# Mean nearest-neighbour distance, band gap and density of crystals of space group I4_122

The table below lists 6 crystals of space group I4_122 with their mean nearest-neighbour distance, band gap and density, all of them calculated with r2SCAN in the unnamed code.

| crystal | mean nearest-neighbour distance (Å) | band gap (eV) | density (g/cm³) |
|---|---|---|---|
| CdP2 | 2.3485 | 0.990 | 4.30 |
| MnCuO2 | 1.9344 | 0.000 | 5.55 |
| ZnAs2 | 2.4728 | 0.710 | 5.55 |
| CdAs2 | 2.5358 | 0.624 | 5.71 |
| NiCuO2 | 1.8847 | 0.000 | 6.29 |
| Ta8Ni3Pt | 2.5598 | 0.000 | 15.73 |

Of all the crystals here, the density is highest for Ta8Ni3Pt (15.73 g/cm³) and lowest for CdP2 (4.30 g/cm³). On the whole, the larger the band gap, the lower the density, as a rule rather than without fail. An exception is CdAs2: its band gap is larger than that of MnCuO2 (0.624 eV against 0.000 eV), yet its density is higher (5.71 g/cm³ against 5.55 g/cm³).